## Crystals of space group P4/nmm and their calculated net spin moments per atom

For 6 crystals of space group P4/nmm, the net spin moments per atom given below were calculated at the LDA level using SIESTA. Mean atomic mass is included as a quantity fixed by the formula, independent of the calculations.

| crystal | mean atomic mass (u) | net moment per atom (μB) |
|---|---|---|
| Co2Ni | 58.9 | 1.230 |
| CoNi | 58.8 | 1.061 |
| MnS | 43.5 | 0.485 |
| Mn2Ni | 56.2 | 0.001 |
| CoS | 45.5 | 0.000 |
| KCoO2 | 32.5 | 0.000 |

For the 3 crystals that contain nickel, the net spin moment per atom averages 0.764 μB. The remaining crystals average 0.162 μB. As a rule, though not without exception, the crystals with a larger net spin moment per atom also show a higher mean atomic mass. MnS and Mn2Ni run against this tendency. The net spin moment per atom of MnS is larger (0.485 μB against 0.001 μB), yet its mean atomic mass is lower (43.5 u against 56.2 u).